**Elastic constant C12 and Debye temperature of crystals that contain lithium**

Listed are 7 crystals that contain lithium with their elastic constant C12 and Debye temperature, as calculated with PBEsol in ABINIT 10.8.3. The mean atomic mass column follows directly from each formula and was not calculated.

| crystal | structure | C12 (GPa) | elastic Debye temperature (K) | mean atomic mass (u) |
|---|---|---|---|---|
| LiI | rock salt | 13 | 208.11 | 66.9 |
| Li2Te | antifluorite | 17 | 271.07 | 47.2 |
| BaLiCl3 | cubic perovskite | 22 | 293.77 | 50.1 |
| Li2Se | antifluorite | 19 | 383.44 | 31.0 |
| Li2S | antifluorite | 20 | 593.35 | 15.3 |
| LiMgF3 | cubic perovskite | 31 | 598.18 | 17.6 |
| Li2O | antifluorite | 20 | 962.75 | 10.0 |

Crystals with a higher elastic constant C12 mostly have a higher Debye temperature. One exception is BaLiCl3 compared with Li2S: its elastic constant C12 is higher (22 GPa against 20 GPa), but its Debye temperature is lower (293.77 K against 593.35 K). The elastic constant C12 is highest for LiMgF3, at 31 GPa, and lowest for LiI, at 13 GPa.